The table lists the density and volume per atom of 6 crystals of space group R-3m, calculated with BLYP+D4 in the unnamed plane-wave code. The column for mean atomic mass follows from the formula of each crystal and does not depend on the calculations.

| crystal | density (g/cm³) | mean atomic mass (u) | volume per atom (Å³) |
|---|---|---|---|
| CaSi2 | 2.4 | 32 | 22.1 |
| NaCoO2 | 4.9 | 28 | 9.6 |
| Bi2Se3 | 7.6 | 131 | 28.7 |
| Sb | 6.5 | 122 | 31.1 |
| As | 5.7 | 75 | 21.9 |
| CuPt | 15.5 | 129 | 13.8 |

As a tendency, the density increases with the mean atomic mass, so crystals with a higher mean atomic mass mostly show a higher density. The tendency does not hold for CaSi2 and NaCoO2. Although the mean atomic mass of CaSi2 is higher (32 u against 28 u), its density is lower (2.4 g/cm³ against 4.9 g/cm³).

The lower density of CaSi2 compared with NaCoO2 comes from the space its atoms occupy. Each atom takes up 22.1 Å³ on average, against 9.6 Å³, which more than makes up for the higher atomic mass. Bi2Se3 and CuPt have nearly the same mean atomic mass (131 u and 129 u) but clearly different densities (7.6 g/cm³ and 15.5 g/cm³).